# Crystals that contain calcium, calculated band gaps

The table lists the band gaps of 19 crystals that contain calcium, calculated with WC in SIESTA 5.4.2. The crystal structures were relaxed beforehand with r2SCAN. Mean atomic mass: taken from the formula, not from the calculations.

| crystal | structure | mean atomic mass (u) | band gap (eV) |
|---|---|---|---|
| CaZn3Ga | I4mm | 61.2 | 0.00 |
| Ca3Ag3AsP2 | P-62m | 64.5 | 0.00 |
| CaTi2PbO6 | I-42m | 43.9 | 1.88 |
| Ca3WO6 | R-3 | 40.0 | 3.30 |
| SrCaZrHfO6 | F-43m | 49.3 | 3.38 |
| BaCaGe2H4O8 | I-4 | 28.4 | 4.19 |
| CaZr2PbO6 | P4/mmm | 52.6 | 2.82 |
| KCaI3 | cubic perovskite | 92.0 | 3.36 |
| BaCaZrHfO6 | F-43m | 54.3 | 3.30 |
| Ca3HfTiO7 | I4mm | 38.2 | 1.69 |
| Ca3HfMoO7 | I4mm | 42.2 | 0.00 |
| CaZnO2 | I4_1/amd | 34.4 | 2.50 |
| BaCaTi2O6 | P4/mmm | 36.9 | 1.77 |
| Ca3Ag3SbP2 | P-62m | 69.7 | 0.00 |
| Ca6Ag6SbAsP4 | P-6 | 67.1 | 0.00 |
| CaLaPO | R-3m | 56.5 | 2.05 |
| CaTiO3 | cubic perovskite | 27.2 | 1.83 |
| CaNbVO6 | Cm | 31.1 | 2.59 |
| Ca2N | R-3m | 31.4 | 0.00 |

Similar band gap, different mean atomic mass: Ca3WO6 has 3.30 eV and 40.0 u, KCaI3 has 3.36 eV and 92.0 u. Band gap and mean atomic mass appear unrelated in these data. Of the crystals, 3 contain silver. Their mean band gap is 0.00 eV, against 2.17 eV for the others.